### Calculated bulk modulus, lattice parameter c and elastic constant C33 for crystals of space group I-42d

For 12 crystals of space group I-42d, bulk modulus, lattice parameter c and elastic constant C33 were calculated with r2SCAN in GPAW 26.7.0. The table sums up what came out.

| crystal | bulk modulus (GPa) | c (Å) | C33 (GPa) |
|---|---|---|---|
| GeS2 | 24 | 9.0282 | 45.00 |
| NaGaS2 | 39 | 9.1029 | 33.27 |
| NaGaSe2 | 32 | 9.5737 | 27.57 |
| NaAlTe2 | 24 | 10.5924 | 21.11 |
| InAgS2 | 59 | 11.3151 | 69.13 |
| Ga2GeS | 67 | 11.3546 | 105.38 |
| GaAlAs2 | 75 | 11.3678 | 117.86 |
| ZnCdSe2 | 59 | 11.6479 | 73.22 |
| TlAgS2 | 54 | 11.6798 | 63.35 |
| ZnSnAs2 | 63 | 11.7482 | 96.53 |
| CdSnAs2 | 55 | 12.0186 | 75.91 |
| AlAuTe2 | 56 | 12.2390 | 72.11 |

Sorting by bulk modulus mostly sorts by elastic constant C33 as well: crystals with a higher bulk modulus generally show a higher elastic constant C33. The trend breaks for InAgS2 and CdSnAs2. With 59 GPa against 55 GPa, the bulk modulus of InAgS2 is higher, while its elastic constant C33 of 69.13 GPa is lower than the 75.91 GPa of CdSnAs2. Taking the 3 crystals that contain sodium as one group, their mean bulk modulus is 32 GPa, while the rest of the table averages 57 GPa.